# Calculated formation energy, minimum optical phonon frequency and maximum zone-centre phonon frequency without LO shift for crystals that contain cadmium

The table below lists formation energy, minimum optical phonon frequency and maximum zone-centre phonon frequency without LO shift for 18 crystals that contain cadmium, calculated with PBEsol in VASP. Unlike the other columns, the mean atomic mass is taken from the formula rather than calculated.

```
crystal,structure,formation energy (eV/atom),min. optical phonon at Γ (cm⁻¹),mean atomic mass (u),"max. phonon at Γ, no LO shift (cm⁻¹)"
CdHgSb,half-Heusler,0.14,77,144.9,96
InCd2Ag,F-43m,0.08,65,111.9,108
CdAu3Pb,P3m1,-0.05,47,182.1,131
SrLi2CdH6,P4/mmm,-0.12,-233,22.0,1579
CdHgTeS,P4/mmm,-0.17,-42,118.2,166
MgCd2AsP,P3m1,-0.22,74,71.0,219
ZrCdCu2Te4,Aem2,-0.22,13,105.1,227
Cd2Hg3Te4Se,Imm2,-0.24,18,141.6,165
HgCdSe2,P-4m2,-0.38,26,117.7,181
Cd4Te3S,Pmm2,-0.42,33,108.1,256
LiCdAs,half-Heusler,-0.47,156,64.8,263
MgCdHg3Se5,Imm2,-0.47,21,113.3,283
Zn3Cd2TeS4,R3m,-0.59,21,67.7,329
Be3Cd3SeS5,P3m1,-0.70,29,50.3,634
Mg5CdSe6,P3m1,-1.11,26,59.0,319
Zn3CdO4,P-43m,-1.34,96,46.6,510
CdSnO3,R3c,-1.50,95,55.8,676
Ca2CdSe2F2,P-4m2,-2.40,61,55.5,328
```

In most pairs of crystals, the one with the higher formation energy has the lower maximum zone-centre phonon frequency without LO shift. The tendency does not hold for SrLi2CdH6 and LiCdAs. Although SrLi2CdH6 has the higher formation energy, -0.12 eV/atom compared with -0.47 eV/atom, its maximum zone-centre phonon frequency without LO shift of 1579 cm⁻¹ is higher than the 263 cm⁻¹ of LiCdAs. The highest formation energy in the table belongs to CdHgSb (0.14 eV/atom), the lowest to Ca2CdSe2F2 (-2.40 eV/atom). A reminder on reading the phonon table: frequencies given as negative numbers are imaginary frequencies, and they show that the structure is unstable in this form.